### Computed density of states near the Fermi level, outward shift of the neighbours and maximum shift of a host atom for point defects in crystals that contain platinum

The table below lists the density of states near the Fermi level, outward shift of the neighbours and maximum shift of a host atom of 12 point defects in crystals that contain platinum, as calculated with rev-vdW-DF2 in VASP 6.6.1.

| crystal | crystal structure | defect | DOS within 0.4 eV of the Fermi level (states/eV per atom) | mean outward shift of neighbours (Å) | max. shift of a host atom (Å) |
|---|---|---|---|---|---|
| PtGeSb2Te5 | P3m1 | Ge vacancy, cell of 35 atoms | 0.50 | 0.0 | 0.396 |
| HfPtSe4 | P-3m1 | Hf-on-Pt antisite, cell of 24 atoms | 0.14 | 0.1 | 0.280 |
| PtMoTe4 | P-6m2 | Te vacancy (next to 3 Mo), cell of 23 atoms | 0.59 | 0.0 | 0.053 |
| ZrPtSe2S2 | P3m1 | Se vacancy (next to 3 Pt), cell of 23 atoms | 0.28 | 0.0 | 0.050 |
| PdPtTe2 | R3m | Pd-on-Pt antisite, cell of 28 atoms | 0.49 | 0.0 | 0.012 |
| Pt2Te2SeS | Pm | Pt-on-Te antisite (site 1 of 2), cell of 24 atoms | 0.31 | −0.1 | 0.551 |
| Pt2Se3S | P3m1 | S vacancy, cell of 23 atoms | 0.33 | 0.1 | 0.183 |
| Pt3Se4S2 | C2/m | Se-on-S antisite, cell of 27 atoms | 0.25 | 0.0 | 0.038 |
| Pt2TeSeS2 | P3m1 | S-on-Pt antisite (next to 3 S and 3 Se), cell of 24 atoms | 0.27 | 0.1 | 0.176 |
| PtSnSe4 | P-3m1 | Se-on-Sn antisite, cell of 24 atoms | 0.20 | 0.0 | 0.027 |
| PtTe | R-3m | Te-on-Pt antisite, cell of 28 atoms | 0.49 | 0.2 | 0.366 |
| CrPtSe4 | P-3m1 | Pt-on-Cr antisite, cell of 24 atoms | 0.32 | 0.0 | 0.026 |

The highest density of states near the Fermi level in the table belongs to the Te vacancy in PtMoTe4 (0.59 states/eV per atom). The lowest belongs to the Hf-on-Pt antisite in HfPtSe4 (0.14 states/eV per atom). Within this set of crystals, the maximum shift of a host atom shows no evident dependence on the density of states near the Fermi level. The 8 crystals that contain selenium have a mean density of states near the Fermi level of 0.26 states/eV per atom, compared with 0.52 states/eV per atom for the remaining crystals.